Volume per atom and minimum direct gap for crystals that contain silicon

Using VASP 6.6.1 with PW91, we calculated the volume per atom and minimum direct gap of 7 crystals that contain silicon, and the results are collected in the table.

\begin{tabular}{lrrr}
\hline
crystal & structure & volume per atom (Å³) & minimum direct gap (eV) \\
\hline
MgSiO3 & R-3 & 9.0 & 6.0 \\
Si3Ge5 & P3m1 & 22.6 & 0.3 \\
TiSi2O6 & C222 & 16.0 & 4.1 \\
SiC & zinc blende & 10.5 & 4.6 \\
Mg2Si & antifluorite & 21.4 & 1.9 \\
Si3Ge4Sn & P-4m2 & 23.9 & 0.3 \\
Si3SnO8 & P2/m & 9.1 & 2.8 \\
\hline
\end{tabular}

As a rule, though not always, the entries with a larger volume per atom show a smaller minimum direct gap. TiSi2O6 and Si3SnO8 run against this tendency: TiSi2O6 has the larger volume per atom of the two (16.0 Å³ against 9.1 Å³), yet its minimum direct gap is larger (4.1 eV against 2.8 eV).